### Crystals that contain aluminium and their calculated mean nearest-neighbour distance, formation energy and effective electron mass

Listed here are 15 crystals that contain aluminium with their mean nearest-neighbour distance, formation energy and effective electron mass, calculated at the LDA level using VASP 6.6.1. The mean atomic mass in the table is not a result of the calculations but follows from the chemical formula.

\begin{tabular}{lrrrr}
\hline
crystal & mean atomic mass (u) & mean nearest-neighbour distance (Å) & formation energy (eV/atom) & electron mass (mₑ) \\
\hline
AlGaO3 (R3c) & 28.94 & 1.8706 & -2.8660 & 0.354 \\
ScAl2InO6 (R3) & 30.97 & 1.9468 & -3.1328 & 0.436 \\
Y3Al5N8 (Cmm2) & 32.11 & 2.0718 & -1.5551 & 0.412 \\
KZr2AlO6 (Amm2) & 34.45 & 1.9468 & -3.1371 & 0.604 \\
ScAlInN3 (C2/m) & 38.13 & 2.0843 & -1.1668 & 0.755 \\
Zn2AlGa2InO8 (Pm) & 38.57 & 1.9226 & -2.2175 & 0.240 \\
Al3GaAsP3 (R3m) & 39.81 & 2.3603 & -0.5140 & 0.334 \\
Sc2AlIn2N5 (R3m) & 41.66 & 2.1970 & -1.1904 & 0.400 \\
AlInS3 (P6\_3/mmc) & 47.60 & 2.3995 & -0.8663 & 0.149 \\
LaAl2BiO6 (P4/mmm) & 49.78 & 2.0195 & -3.1224 & 0.414 \\
LuAlO3 (R-3) & 49.99 & 1.9385 & -3.6118 & 0.483 \\
Al4InSbAs4 (Imm2) & 64.42 & 2.4920 & -0.3277 & 0.124 \\
Lu3AlO6 (R-3) & 64.79 & 1.9910 & -3.8216 & 0.412 \\
Al4Cd2Se7S (R3m) & 65.54 & 2.5118 & -0.8191 & 0.117 \\
AlInSbP (Cm) & 73.63 & 2.4759 & -0.2236 & 0.078 \\
\hline
\end{tabular}

Where one crystal has a larger effective electron mass than another, its formation energy is in most cases lower. Compared with Lu3AlO6, ScAlInN3 has a larger effective electron mass, 0.755 mₑ against 0.412 mₑ. Its formation energy, however, is higher: -1.1668 eV/atom for ScAlInN3 and -3.8216 eV/atom for Lu3AlO6. Of the crystals in the table, 3 contain scandium. Their mean effective electron mass is 0.530 mₑ, compared with 0.310 mₑ for the remaining ones.